### Log entry: mean nearest-neighbour distance, band gap and density of crystals that contain zinc

For 8 crystals that contain zinc I ran PBEsol calculations in GPAW to get the mean nearest-neighbour distance, band gap and density. The values are in the table.

| crystal | structure | mean nearest-neighbour distance (Å) | band gap (eV) | density (g/cm³) |
|---|---|---|---|---|
| Zn2Ag | I4/mcm | 2.59 | 0.00 | 8.03 |
| ZnIn2Te4 | I-4 | 2.69 | 0.87 | 5.88 |
| ZnHg2Te2S | Imm2 | 2.61 | 0.00 | 7.20 |
| ZnGaCu | Pmmm | 2.48 | 0.00 | 7.02 |
| ZnBeSe2 | P-4m2 | 2.30 | 2.36 | 4.93 |
| Zn5Te4Se | Imm2 | 2.55 | 1.07 | 5.72 |
| ZnPbSbP | I2_12_12_1 | 2.51 | 0.00 | 6.42 |
| V2ZnO6 | C2/m | 1.74 | 2.18 | 4.45 |

I see a tendency for the density to be lower where the band gap is larger. I note ZnBeSe2 as an exception. Against V2ZnO6, it has the larger band gap (2.36 eV against 2.18 eV), while its density is higher (4.93 g/cm³ against 4.45 g/cm³).